# Calculated mean nearest-neighbour distance and density of crystals that contain niobium

The table lists mean nearest-neighbour distance and density for 15 crystals that contain niobium, calculated with SevenNet-0 in SevenNet.

\begin{tabular}{lrrr}
\hline
crystal & structure & mean nearest-neighbour distance (Å) & density (g/cm³) \\
\hline
NbBi & I4\_1md & 2.930 & 10.379 \\
NbMo3 & P-1 & 2.719 & 9.590 \\
LaNbSi2O8 & I-4m2 & 1.755 & 4.731 \\
Nb3Ir & Pm-3n & 2.670 & 11.211 \\
TaNbTc2 & Heusler & 2.766 & 11.969 \\
Ta3NbO10 & Pmm2 & 1.951 & 7.364 \\
Nb7Co6 & R-3m & 2.551 & 8.832 \\
TaNbSi2 & R-3m & 2.557 & 8.201 \\
TaNbV2O10 & P4 & 1.764 & 4.540 \\
NbVAsP & Imm2 & 2.502 & 6.387 \\
NbMnC & Pnc2 & 2.031 & 7.479 \\
Sr2NbSbO6 & Pmm2 & 2.076 & 4.851 \\
Nb2O5 & C2/c & 1.880 & 4.953 \\
MgNb2Se6 & P4\_2/mnm & 2.570 & 5.044 \\
Nb3Ni & Pm-3n & 2.628 & 8.417 \\
\hline
\end{tabular}

A larger mean nearest-neighbour distance generally goes with a higher density here, though not in every case. The tendency fails for MgNb2Se6 compared with NbMnC. Its mean nearest-neighbour distance is larger (2.570 Å against 2.031 Å), but its density is lower (5.044 g/cm³ against 7.479 g/cm³). The 5 crystals that contain oxygen have a mean density of 5.288 g/cm³, the others one of 8.751 g/cm³.